# Table of maximum atomic spin moment and gap between filled and empty levels for point defects in crystals that contain oxygen

This entry covers 9 point defects in crystals that contain oxygen. Their maximum atomic spin moment and gap between filled and empty levels come from HSE06 calculations run in the unnamed plane-wave code. Each crystal structure had first been relaxed with r2SCAN, and these calculations build on that.

```
crystal    crystal structure                                      defect  max. spin moment of an atom (μB)  gap between filled and empty levels (eV)
Si2N2O                Cmc2_1                   V-doped, cell of 40 atoms                             0.802                                      3.00
ZrHfTi2O8                 Cm                   V-doped, cell of 36 atoms                             0.770                                      3.02
TiO2                  rutile                                    6.25% Br                             0.179                                      0.00
LaYO3                    R32                  Sr-doped, cell of 30 atoms                             0.177                                      0.00
HfO2                  P2_1/c                                      25% Cd                             0.572                                      0.00
ThO2                fluorite                   N-doped, cell of 24 atoms                             0.644                                      0.00
GeSnO4                  P2/c                   N-doped, cell of 24 atoms                             0.666                                      3.27
Mg2SiO4               spinel                  Sb-doped, cell of 56 atoms                             0.193                                      1.78
Ag2ReTcO8                I-4  Ag vacancy (site 1 of 2), cell of 23 atoms                             0.261                                      0.12
```

As a rule, the maximum atomic spin moment and the gap between filled and empty levels go up together here, though not in every case. N-doped ThO2 and Sb-doped Mg2SiO4 go against this: N-doped ThO2 has a maximum atomic spin moment of 0.644 μB and Sb-doped Mg2SiO4 one of 0.193 μB, but the gap between filled and empty levels is 0.00 eV for N-doped ThO2 and 1.78 eV for Sb-doped Mg2SiO4, so that of N-doped ThO2 is smaller. Likewise, V-doped Si2N2O does not follow the pattern relative to N-doped GeSnO4. Its maximum atomic spin moment is larger (0.802 μB, compared with 0.666 μB for N-doped GeSnO4), and yet its gap between filled and empty levels of 3.00 eV is smaller than the value of 3.27 eV for N-doped GeSnO4. The largest maximum atomic spin moment belongs to V-doped Si2N2O, and the smallest to Sr-doped LaYO3.